The table below lists lattice parameters a for 10 crystals with the rock-salt structure, calculated with PBE in VASP 6.6.1. Unlike the other columns, mean atomic mass follows from the formula alone.

| crystal | a (Å) | mean atomic mass (u) |
|---|---|---|
| NdTe | 6.364 | 135.92 |
| NaAl | 6.117 | 24.99 |
| YBe | 5.684 | 48.96 |
| TiTe | 5.656 | 87.73 |
| WTe | 5.596 | 155.72 |
| CdS | 5.504 | 72.23 |
| BeSn | 5.258 | 63.86 |
| SiF | 5.022 | 23.54 |
| WS | 4.957 | 107.95 |
| CoSi | 4.663 | 43.51 |

No clear link between lattice parameter a and mean atomic mass appears in these data. At the top of the lattice parameter a range is NdTe with 6.364 Å. At the bottom is CoSi with 4.663 Å.